**Change in volume per atom, maximum gap near the Fermi level and distance to the site's neighbours for point defects in crystals that contain strontium**

The table lists the change in volume per atom, maximum gap near the Fermi level and distance to the site's neighbours of 14 point defects in crystals that contain strontium, calculated with PBEsol in the unnamed code.

```
crystal       crystal structure                      defect  change in volume (%)  max. gap near the Fermi level (eV)  mean distance to neighbours (Å)
Sr2SnO4                    Cmce  Ga-doped, cell of 28 atoms                -1.988                               3.082                           1.9901
SrTiO3                   I4/mcm  Sc-doped, cell of 40 atoms                -1.519                               2.324                           2.6607
SrZrTeO6                   P312  Ti-doped, cell of 54 atoms                -1.049                               2.647                           1.9753
Sr2HfTiO6                  I4/m  Nb-doped, cell of 40 atoms                -0.521                               2.647                           1.9982
Ba3SrTa2O9               P6_3/m   F-doped, cell of 30 atoms                -0.487                               3.689                           2.4029
SrSO3                    P2_1/m   B-doped, cell of 30 atoms                -0.154                               4.562                           1.3706
BaSrCa2Sb2O                I4mm   N-doped, cell of 35 atoms                 0.223                               0.527                           2.4182
SrHfTiPbO6                 Pmm2  Zr-doped, cell of 40 atoms                 0.301                               2.381                           2.0778
Sr4Te3S                   Pm-3m   K-doped, cell of 32 atoms                 0.308                               1.785                           3.2954
BaSrHf2O6                  Imm2                     4.17% F                 0.494                               3.931                           2.2050
Sr4SnO6                    R-3c  Pb-doped, cell of 44 atoms                 0.933                               2.615                           2.1995
Sr2Hf3O8                   C2/m   P-doped, cell of 26 atoms                 2.763                               2.087                           2.6007
Sr3V2O8                    R-3m                      25% Sn                 3.022                               3.219                           1.9331
Sr2ZnCu2S2O2             I4/mmm                      10% Cl                 4.409                               0.649                           2.9831
```

A larger distance to the site's neighbours tends to go with a smaller maximum gap near the Fermi level. BaSrHf2O6 with 4.17% F is an exception: its distance to the site's neighbours is larger than that of Ti-doped SrZrTeO6 (2.2050 Å against 1.9753 Å), yet its maximum gap near the Fermi level is larger (3.931 eV against 2.647 eV). F-doped Ba3SrTa2O9 and N-doped BaSrCa2Sb2O have nearly the same distance to the site's neighbours (2.4029 Å and 2.4182 Å) but clearly different maximum gap near the Fermi level (3.689 eV and 0.527 eV). The maximum gap near the Fermi level is largest for B-doped SrSO3 and smallest for N-doped BaSrCa2Sb2O, at 4.562 eV and 0.527 eV.